Here you will find 6 crystals of space group P4/mmm together with their elastic constant C13, elastic constant C12, refractive index and mean nearest-neighbour distance. Every value comes from a PBEsol calculation run in VASP.

| crystal | C13 (GPa) | C12 (GPa) | long-wavelength refractive index | mean nearest-neighbour distance (Å) |
|---|---|---|---|---|
| ZrTiPb2O6 | 106.0 | 136.71 | 2.8 | 2.15 |
| HfTiPb2O6 | 107.8 | 139.00 | 2.7 | 2.14 |
| CaHf2PbO6 | 82.5 | 82.46 | 2.3 | 2.21 |
| SrCaSn2O6 | 81.7 | 84.14 | 2.1 | 2.19 |
| NaLiH2 | 12.9 | 7.96 | 1.9 | 2.23 |
| K2AlF5 | 15.6 | 5.15 | 1.4 | 2.06 |

The elastic constant C13 spans from 12.9 GPa for NaLiH2 up to 107.8 GPa for HfTiPb2O6. On the whole, elastic constant C12 and elastic constant C13 rise together here: a higher elastic constant C12 usually comes with a higher elastic constant C13. An example that goes the other way: the elastic constant C12 of SrCaSn2O6 (84.14 GPa) is higher than that of CaHf2PbO6 (82.46 GPa), and still SrCaSn2O6 has a lower elastic constant C13, 81.7 GPa compared with 82.5 GPa.